## Tabulated density and volume per atom of crystals that contain arsenic

For 11 crystals that contain arsenic, the density and volume per atom were calculated with PBE in SIESTA. The results are given in the following table. It should be kept in mind that the mean atomic mass follows from the composition and was not calculated.

```
crystal      structure  mean atomic mass (u)  density (g/cm³)  volume per atom (Å³)
TaWMoAs3          P3m1                114.25            11.14                 17.03
InNi6As         P4/mmm                 67.74             9.06                 12.42
Hg2AsF           P-6m2                123.78             8.48                 24.23
MgReAs2            R3m                 90.09             6.05                 24.74
AlGaIn4As6        C222                 83.79             4.98                 27.95
In4AsP3          P-43m                 78.39             4.71                 27.64
Ga3As2P           Imm2                 65.00             4.67                 23.11
Al2Ga3SbAs4        R3m                 68.46             4.49                 25.30
SrMg2As2         P-3m1                 57.21             3.69                 25.71
Rb2As3            Fmmm                 79.14             3.51                 37.45
Al4As3P          P-43m                 45.46             3.27                 23.07
```

The highest density in the table belongs to TaWMoAs3 (11.14 g/cm³). The lowest belongs to Al4As3P (3.27 g/cm³). As a rule, though not without exceptions, the crystals with the higher mean atomic mass are also those with the higher density. The tendency is not followed by AlGaIn4As6 and InNi6As. Here AlGaIn4As6 has the higher mean atomic mass, 83.79 u compared with 67.74 u, while its density of 4.98 g/cm³ is lower than the value of 9.06 g/cm³ for InNi6As. Heavier atoms would by themselves make AlGaIn4As6 denser than InNi6As. They occupy more space, however (27.95 Å³ per atom against 12.42 Å³), and this accounts for its lower density. Despite closely similar values of mean atomic mass (67.74 u for InNi6As, 68.46 u for Al2Ga3SbAs4), the density is 9.06 g/cm³ for InNi6As and 4.49 g/cm³ for Al2Ga3SbAs4.